The table below lists 11 crystals that contain nitrogen with their minimum optical phonon frequency and bulk modulus, all calculated with MACE-MPA-0 in MACE 0.3.16.

| crystal | structure | min. optical phonon at Γ (cm⁻¹) | bulk modulus (GPa) |
|---|---|---|---|
| CrMo2N3 | R-3c | 106.6 | 359 |
| Nb4VAlN6 | P3m1 | 48.5 | 278 |
| Mn2Ni3Pd3N2 | P4mm | 38.4 | 159 |
| HfW3Mo2N6 | P-3m1 | 62.2 | 381 |
| VMoN2 | R-3m | -123.2 | 253 |
| Pt2NCl | P-4m2 | 65.0 | 97 |
| La3GaN4 | Pm-3m | -296.2 | 116 |
| VBeN2 | P6_3/mmc | -125.7 | 249 |
| HfSiN2O | Cm | 114.5 | 96 |
| NbCrCN | P4/mmm | -133.0 | 210 |
| Zr2NbAl3N6 | P3m1 | 73.1 | 227 |

The highest bulk modulus in the table belongs to HfW3Mo2N6 (381 GPa), and the lowest to HfSiN2O (96 GPa). The minimum optical phonon frequency does not follow the bulk modulus in any obvious way here. If we take only the 3 crystals that contain molybdenum, the mean bulk modulus is 331 GPa. For the rest it is 179 GPa. Imaginary phonon frequencies are written as negative values here. If the table has any, the structure is unstable in this form.